For 9 crystals of space group P2_1/c I calculated the volume per atom and band gap on the k-point mesh with PBE+U, running the calculations in VASP 6.6.1. The results are in the table that follows. Zero stands for any gap under 0.1 eV. The mean atomic mass is not a result of the calculations. It follows from the formula.

| crystal | mean atomic mass (u) | volume per atom (Å³) | gap on the k-point mesh (eV) |
|---|---|---|---|
| Sr2GdAs6 | 86.9 | 27.2 | 0.0 |
| Ba4Fe2O7 | 59.5 | 16.9 | 2.3 |
| VSe2O6 | 33.9 | 15.9 | 1.4 |
| CrAgF5 | 36.4 | 14.4 | 0.2 |
| TiMnCo2F10 | 29.3 | 14.2 | 1.6 |
| La2MnIrO6 | 62.1 | 13.2 | 0.0 |
| Mn3AgO2F6 | 34.9 | 13.1 | 0.3 |
| Gd2NiRuO6 | 57.0 | 11.9 | 0.0 |
| Mg3MnSi2O8 | 22.3 | 11.0 | 3.1 |

A higher mean atomic mass usually goes with a smaller band gap on the k-point mesh here. Compare Ba4Fe2O7 with Mn3AgO2F6. Although Ba4Fe2O7 has the higher mean atomic mass, 59.5 u against 34.9 u, its band gap on the k-point mesh of 2.3 eV is larger than that of Mn3AgO2F6, 0.3 eV.